A table of density of states near the Fermi level, outward shift of the neighbours and maximum shift of a host atom for point defects in crystals that contain nitrogen

This table collects calculated density of states near the Fermi level, outward shift of the neighbours and maximum shift of a host atom for 12 point defects in crystals that contain nitrogen, obtained with PBEsol in VASP 6.6.1.

```
crystal    crystal structure                                      defect  DOS within 0.4 eV of the Fermi level (states/eV per atom)  mean outward shift of neighbours (Å)  max. shift of a host atom (Å)
AlIn2As2N               Imm2                Al vacancy, cell of 29 atoms                                                      0.326                                  0.73                            0.7
AlBSbN                  P3m1                Al vacancy, cell of 35 atoms                                                      0.103                                  0.41                            0.4
HfMoCN                   P-6  Mo vacancy (3-fold site), cell of 35 atoms                                                      0.320                                  0.19                            0.2
Zr3HfNbN5                 Cm  Zr vacancy (site 3 of 3), cell of 29 atoms                                                      0.297                                  0.07                            0.1
Zr2HfN3               I4/mmm                Zr vacancy, cell of 29 atoms                                                      0.247                                  0.07                            0.1
Nb2CN                  P-3m1                Nb vacancy, cell of 35 atoms                                                      0.364                                  0.08                            0.1
HfTiNb2N4               Pmm2                Ti vacancy, cell of 31 atoms                                                      0.375                                  0.09                            0.1
TaMo3N4                P-6m2  Mo vacancy (site 2 of 2), cell of 31 atoms                                                      0.351                                  0.02                            0.1
HfNbCN                 P-6m2                Hf vacancy, cell of 31 atoms                                                      0.260                                  0.05                            0.1
ScInCo6N2             P4/mmm                Sc vacancy, cell of 39 atoms                                                      0.838                                  0.00                            0.0
Ti2CN                   Pmmn           C-on-N antisite, cell of 32 atoms                                                      0.261                                 −0.01                            0.0
TaNb2N3                P-62m         Nb-on-Ta antisite, cell of 36 atoms                                                      0.105                                  0.01                            0.0
```

Among these crystals, the density of states near the Fermi level is highest for the Sc vacancy in ScInCo6N2 (0.838 states/eV per atom) and lowest for the Al vacancy in AlBSbN (0.103 states/eV per atom). The maximum shift of a host atom does not follow the density of states near the Fermi level in any clear way for these crystals. With a density of states near the Fermi level of 0.326 states/eV per atom, the Al vacancy in AlIn2As2N is very close to the Mo vacancy in HfMoCN (0.320 states/eV per atom), but its maximum shift of a host atom of 0.7 Å differs clearly from the 0.2 Å of the Mo vacancy in HfMoCN.